Using MACE-MPA-0 in MACE 0.3.16, we calculated the density, volume per atom and formation energy of 17 crystals that contain arsenic, and the results are collected in the table below. The mean atomic mass needs no calculation of this kind, as it follows from the formula alone.

| crystal | structure | mean atomic mass (u) | density (g/cm³) | volume per atom (Å³) | formation energy (eV/atom) |
|---|---|---|---|---|---|
| Ca2Si2AsP2Br3 | Cm | 51.3 | 3.1 | 27.22 | −0.734 |
| RbMg4ScAs4 | P2/m | 52.7 | 3.6 | 24.16 | −0.655 |
| SrZn2SbAs | P3m1 | 83.0 | 5.4 | 25.47 | −0.556 |
| GaAlAs2 | Cm | 61.6 | 4.3 | 23.64 | −0.421 |
| Al2Ga4As5P | P3m1 | 61.5 | 4.4 | 23.16 | −0.409 |
| Al3In2As4P | Cm | 64.1 | 4.3 | 25.01 | −0.385 |
| AlGa3AsN3 | Amm2 | 44.1 | 5.2 | 14.21 | −0.349 |
| Ga3InAs3P | Amm2 | 72.5 | 4.9 | 24.52 | −0.299 |
| CoAs | Pnma | 66.9 | 8.2 | 13.49 | −0.297 |
| AlIn6As7 | Cm | 88.6 | 5.1 | 28.69 | −0.270 |
| MoAs2 | C2/m | 81.9 | 7.9 | 17.14 | −0.266 |
| In5As2P3 | R3m | 81.7 | 4.9 | 27.84 | −0.232 |
| In6SbAs5 | P31m | 98.8 | 5.3 | 30.69 | −0.227 |
| MnPtAs | P4_2/mmc | 108.3 | 9.8 | 18.38 | −0.216 |
| FeSiAs | half-Heusler | 53.0 | 6.3 | 14.02 | −0.086 |
| Ga4In4As5N3 | P3m1 | 72.2 | 5.5 | 21.76 | −0.045 |
| Ni8AsC | P4/mmm | 55.6 | 7.1 | 12.97 | 0.566 |

Of all the crystals here, Ni8AsC has the highest formation energy, at 0.566 eV/atom, and Ca2Si2AsP2Br3 the lowest formation energy, at −0.734 eV/atom. On the whole, crystals with a higher formation energy also have a higher density, though the rule is not strict. One pair that breaks the pattern is Ga3InAs3P and SrZn2SbAs. Although Ga3InAs3P has a higher formation energy (−0.299 eV/atom, compared with −0.556 eV/atom for SrZn2SbAs), its density is lower (4.9 g/cm³, compared with 5.4 g/cm³). In6SbAs5 and CoAs break the pattern too: In6SbAs5 has the higher formation energy (−0.227 eV/atom against −0.297 eV/atom), yet its density, at 5.3 g/cm³, is lower than that of CoAs (8.2 g/cm³). The formation energy of Ga3InAs3P (−0.299 eV/atom) is close to that of CoAs (−0.297 eV/atom), but the density is not: 4.9 g/cm³ for Ga3InAs3P, 8.2 g/cm³ for CoAs.